For 8 crystals that contain tungsten, the formation energy and volume per atom were calculated in VASP with PBEsol, and the table collects the results. The mean atomic mass followed directly from the chemical formula.

| crystal | structure | formation energy (eV/atom) | volume per atom (Å³) | mean atomic mass (u) |
|---|---|---|---|---|
| W2Mo2Si7Ge | Pm | -0.470 | 13.525 | 69.07 |
| WO2 | P2_1/c | -1.739 | 9.922 | 71.95 |
| TaAlW2Mo4 | R-3m | -0.073 | 15.580 | 119.93 |
| W5Ge3 | I4/mcm | 0.134 | 15.000 | 142.14 |
| NbW2 | CdI2 type | -0.070 | 16.179 | 153.53 |
| ZrTiW12 | Cmmm | 0.011 | 16.008 | 167.51 |
| TaNbW4 | Cmme | -0.060 | 16.229 | 168.20 |
| AuW | CsCl type | 0.758 | 16.295 | 190.41 |

For volume per atom, the extremes were AuW at 16.295 Å³ and WO2 at 9.922 Å³. A larger volume per atom tended to go with a higher mean atomic mass. W2Mo2Si7Ge and WO2 went against this. W2Mo2Si7Ge had the larger volume per atom, 13.525 Å³ against 9.922 Å³, but its mean atomic mass, 69.07 u, was lower than the 71.95 u of WO2.